For 10 crystals that contain molybdenum, the density and mean nearest-neighbour distance given here were obtained from LDA calculations carried out with CP2K 2026.2. The mean atomic mass is fixed by the formula of each crystal and is therefore not a calculated quantity.

| crystal | structure | mean atomic mass (u) | density (g/cm³) | mean nearest-neighbour distance (Å) |
|---|---|---|---|---|
| TiMoTeSe3 | P2_1/m | 85 | 6.699 | 2.5509 |
| VMo3Te6S2 | Pmm2 | 97 | 7.105 | 2.5723 |
| Al5Mo3 | P4/mmm | 53 | 6.052 | 2.6553 |
| MoSeO4 | Cmmm | 40 | 5.853 | 1.9748 |
| Mo2TeSe2S | P3m1 | 85 | 7.016 | 2.5074 |
| MoS2 | R-3m | 53 | 5.369 | 2.4018 |
| MoO3 | P2_1/m | 36 | 5.044 | 1.7698 |
| Mo2TeS3 | P3m1 | 69 | 6.170 | 2.4462 |
| TiMoS4 | P-6m2 | 45 | 4.365 | 2.3895 |
| Mo2Te3Se | Pm | 109 | 7.676 | 2.6590 |

The mean nearest-neighbour distance is largest for Mo2Te3Se, at 2.6590 Å, and smallest for MoO3, at 1.7698 Å. In general, a larger mean nearest-neighbour distance goes along with a higher mean atomic mass in this set. The tendency does not hold for every pair. Al5Mo3 has the larger mean nearest-neighbour distance (2.6553 Å against 2.5074 Å for Mo2TeSe2S), yet its mean atomic mass of 53 u is lower than that of Mo2TeSe2S, at 85 u. Volumes from LDA tend to come out slightly smaller than measured ones, which makes the densities slightly too high.